## Oxygen vacancies: gap between filled and empty levels and defect formation energy

The following table gives the gap between filled and empty levels and defect formation energy for 9 oxygen vacancies. Every entry is the result of a PBEsol calculation performed with Quantum ESPRESSO.

```
crystal,crystal structure,defect,gap between filled and empty levels (eV),defect formation energy (eV)
La4Y2O9,C2/m,"O vacancy (site 5 of 5), cell of 29 atoms",0.643,5.960
TiO2,P6_3/mmc,"O vacancy (site 2 of 2), cell of 35 atoms",0.626,1.635
NaScO2,R-3m,"O vacancy, cell of 27 atoms",0.826,6.781
LaP3O9,C222_1,"O vacancy (site 4 of 5), cell of 25 atoms",4.176,4.377
KPd2O3,R-3m,"O vacancy, cell of 23 atoms",0.048,2.212
BaO2,I4/mmm,"O vacancy, cell of 23 atoms",2.157,-2.166
Mg2ZrO4,Imma,"O vacancy (next to 2 Mg and 2 Zr), cell of 27 atoms",1.072,6.710
Ca3SiO5,R3m,"O vacancy (site 2 of 9), cell of 26 atoms",2.365,5.849
ScGa2InO6,P-3m1,"O vacancy (next to 1 Ga and 3 In), cell of 29 atoms",1.133,4.408
```

The highest defect formation energy in the table belongs to the O vacancy in NaScO2 and the lowest to the O vacancy in BaO2. Between defect formation energy and gap between filled and empty levels the table shows no evident connection. Similar defect formation energies do not imply similar gaps between filled and empty levels, as the O vacancy in La4Y2O9 and the O vacancy in Ca3SiO5 show: 5.960 eV and 5.849 eV in defect formation energy, but 0.643 eV and 2.365 eV in gap between filled and empty levels.